The mean nearest-neighbour distance and surface energy given here for 8 films with (100) faces are results of EAM calculations run in LAMMPS 22 Jul 2025.

| crystal | crystal structure | film | mean nearest-neighbour distance (Å) | surface energy (J/m²) |
|---|---|---|---|---|
| ZrAl3(100) | I4/mmm | 6.0 Å | 2.89 | 1.0 |
| Ag(100) | C2/m | 7.3 Å | 2.82 | 1.1 |
| TaMo(100) | Cmmm | 9.6 Å | 2.74 | 2.5 |
| TaPd3(100) | I4/mmm | 7.9 Å | 2.69 | 1.6 |
| NiPd(100) | C2/m | 17.4 Å | 2.56 | 1.6 |
| NiCu6(100) | C2/m | 8.4 Å | 2.52 | 2.2 |
| NiCu2(100) | C2/m | 15.2 Å | 2.51 | 2.6 |
| CoNiPt(100) | P4/nmm | 6.6 Å | 2.48 | 2.6 |

The surface energy tends to fall as the mean nearest-neighbour distance rises across the table. TaMo(100) and NiPd(100) are one exception to this tendency: TaMo(100) has the larger mean nearest-neighbour distance (2.74 Å against 2.56 Å), yet its surface energy is higher (2.5 J/m² against 1.6 J/m²). The largest mean nearest-neighbour distance in the table belongs to ZrAl3(100), at 2.89 Å, and the smallest to CoNiPt(100), at 2.48 Å.